This table lists the Young's modulus, Drude plasma energy, elastic constant C12 and c-axis product of resistivity and mean free path of 6 crystals of space group P3m1 that contain iridium, as calculated with r2SCAN in the unnamed code.

```
crystal	Young's modulus (GPa)	Drude plasma energy (eV)	C12 (GPa)	c-axis product of resistivity and mean free path (×10⁻¹⁶ Ω m²)
AgRhIr2	269.4	7.176	170.7	8.377
CuAgRhIr	199.7	5.859	156.9	10.678
AlCuIr	217.8	5.701	128.8	12.976
AlCuIr2	308.3	4.892	150.1	13.264
CuAgIrRu	218.1	6.294	155.8	13.998
Al3CuIr	214.0	5.192	93.5	28.228
```

There is no clear link between Young's modulus and elastic constant C12 among these crystals. Close in Young's modulus (218.1 GPa and 214.0 GPa), CuAgIrRu and Al3CuIr are clearly apart in elastic constant C12 (155.8 GPa and 93.5 GPa). With 308.3 GPa, AlCuIr2 has the highest Young's modulus listed, while CuAgRhIr has the lowest at 199.7 GPa.